This table gives calculated values of the basal-plane Drude plasma energy, density of states near the Fermi level and volume per atom for 12 crystals of space group P-3m1. The calculations used r2SCAN and were carried out in the unnamed code.

\begin{tabular}{lrrr}
\hline
crystal & basal-plane Drude plasma energy (eV) & DOS within 0.2 eV of the Fermi level (states/eV per atom) & volume per atom (Å³) \\
\hline
Ga3Ag2 & 7.74 & 0.35 & 18.7 \\
NiCuSn2 & 7.65 & 0.37 & 17.7 \\
Al3Cu2 & 6.38 & 0.21 & 14.5 \\
AlCu2Ag & 7.21 & 0.25 & 13.9 \\
TiAl3Ni2 & 4.08 & 0.51 & 13.4 \\
Hf2CN & 3.85 & 0.27 & 12.1 \\
HfTaN2 & 5.94 & 0.39 & 11.3 \\
Zr2WN3 & 7.24 & 0.45 & 11.3 \\
ZrTi2C3 & 3.60 & 0.13 & 11.1 \\
HfMo2C3 & 5.03 & 0.51 & 11.0 \\
Ti2TaC3 & 5.32 & 0.24 & 10.5 \\
Ta2VC3 & 5.52 & 0.39 & 10.4 \\
\hline
\end{tabular}

In the present set, the density of states near the Fermi level offers no clear indication of the volume per atom.